### Crystals that contain rubidium: bulk modulus and refractive index

This table covers 9 crystals that contain rubidium. It shows the bulk modulus and refractive index of each. The values were computed with PBE, using VASP 6.6.1.

| crystal | bulk modulus (GPa) | long-wavelength refractive index |
|---|---|---|
| RbNaTa2O6 (P4/mmm) | 188.66 | 2.3 |
| Rb8Se3S (Pm-3m) | 14.19 | 1.8 |
| Rb2HfCl6 (Fm-3m) | 9.94 | 1.7 |
| CsRbHfCl6 (F-43m) | 9.13 | 1.6 |
| CsRbK2I2Br2 (I-4m2) | 10.46 | 1.6 |
| RbF (CsCl type) | 28.91 | 1.5 |
| CsRbNa2H4O4 (Cm) | 9.95 | 1.5 |
| Rb2CaMgF6 (Fm-3m) | 56.14 | 1.5 |
| RbF (zinc blende) | 17.59 | 1.3 |

The bulk modulus and the refractive index seem unrelated in this set.